### Ionisation energy, electron affinity, minimum direct gap and surface energy of films with (11-20) faces

So what's in the table: 13 films with (11-20) faces, with ionisation energy, electron affinity, minimum direct gap and surface energy for each, worked out using r2SCAN in VASP 6.6.1.

| crystal | crystal structure | film | ionisation energy (eV) | electron affinity (eV) | minimum direct gap (eV) | surface energy (J/m²) |
|---|---|---|---|---|---|---|
| YAlO3(11-20) | R-3c | 10.6 Å | 6.801 | 2.05 | 4.747 | 1.53 |
| CaCN2(11-20) | R-3m | 3.7 Å | 5.552 | 1.56 | 3.999 | 0.63 |
| Al2GaIn2P5(11-20) | R3m | 4.0 Å | 5.963 | 3.59 | 2.511 | 0.66 |
| Ga3In2As4P(11-20) | R3m | 4.1 Å | 5.493 | 3.55 | 2.128 | 0.52 |
| MgCdS2(11-20) | R-3m | 3.8 Å | 5.812 | 3.86 | 1.950 | 0.62 |
| Ga3AlAs4(11-20) | P3m1 | 10.0 Å | 5.444 | 3.82 | 1.779 | 0.67 |
| ZnHg4Te5(11-20) | R3m | 4.5 Å | 5.305 | 3.60 | 1.718 | 0.13 |
| MgS2(11-20) | R-3m | 21.9 Å | 5.322 | 3.91 | 1.532 | 0.68 |
| Al2SbP(11-20) | R3m | 8.3 Å | 5.365 | 4.14 | 1.527 | 0.65 |
| PbTe(11-20) | NiAs type | 9.0 Å | 4.692 | 3.80 | 1.290 | 0.27 |
| Al2In3As3P2(11-20) | R3m | 6.2 Å | 5.503 | 4.62 | 0.959 | 0.76 |
| InBiTe2(11-20) | R-3m | 9.0 Å | 4.238 | 3.88 | 0.527 | 0.28 |
| CaRu2O6(11-20) | P-31m | 5.2 Å | 4.790 | 4.51 | 0.282 | 0.76 |

Electron affinity and minimum direct gap mostly pull in opposite directions in this table. MgCdS2(11-20) and ZnHg4Te5(11-20) don't follow the trend. The electron affinity of MgCdS2(11-20) is 3.86 eV, that of ZnHg4Te5(11-20) 3.60 eV, yet MgCdS2(11-20) has the larger minimum direct gap: 1.950 eV against 1.718 eV. MgS2(11-20) and PbTe(11-20) don't follow it either: MgS2(11-20) has the larger electron affinity, 3.91 eV to 3.80 eV for PbTe(11-20), but a minimum direct gap of 1.532 eV, which is larger than the 1.290 eV of PbTe(11-20). Of all the crystals listed, Al2In3As3P2(11-20) comes out with the largest electron affinity, 4.62 eV, while CaCN2(11-20) has the smallest, 1.56 eV.